# Computed band gap, surface energy and mean nearest-neighbour distance across films that contain gallium

For this exercise we computed the band gap, surface energy and mean nearest-neighbour distance of 13 films that contain gallium with LDA, using GPAW 26.7.0, and collected the results in the following table.

```
crystal,crystal structure,film,band gap (eV),surface energy (J/m²),mean nearest-neighbour distance (Å)
Ga3Ru(100),P4_2/mnm,16.0 Å,0.00,2.2,2.4265
TiNbGa2(110),Pmmm,11.4 Å,0.00,1.9,2.7139
YMgGa(10-10),P-62m,6.2 Å,0.00,1.5,2.7689
NaZn2Ga2(100),I4/mmm,7.9 Å,0.00,0.8,2.5844
LaGa3Pd(100),I-4m2,6.3 Å,0.00,1.3,2.6044
GaAs(110),Pa-3,12.2 Å,0.19,0.8,2.4172
GaAlAs2(11-20),R3m,6.0 Å,0.20,0.9,2.4292
GaCu2BSe4(100),I-4,13.3 Å,0.33,1.1,2.1512
GaP(11-20),wurtzite,9.6 Å,1.49,0.9,2.3279
AgGaS2(110),I-42d,7.9 Å,1.66,0.5,2.2889
Al2GaAsP2(11-20),P3m1,3.9 Å,1.93,0.8,2.3040
Ga2O3(0001),R-3c,9.0 Å,2.89,1.6,1.8927
RbGaF4(100),I-4m2,3.7 Å,4.45,0.2,2.0334
```

Crystals with a larger band gap tend to have a smaller mean nearest-neighbour distance. Not every pair follows the trend. Compare Al2GaAsP2(11-20) and GaCu2BSe4(100): the band gap is 1.93 eV for Al2GaAsP2(11-20) and 0.33 eV for GaCu2BSe4(100), while the mean nearest-neighbour distance is 2.3040 Å and 2.1512 Å, so here the mean nearest-neighbour distance is larger for the crystal whose band gap is larger. Of all the crystals here, YMgGa(10-10) has the largest mean nearest-neighbour distance (2.7689 Å), while Ga2O3(0001) has the smallest (1.8927 Å).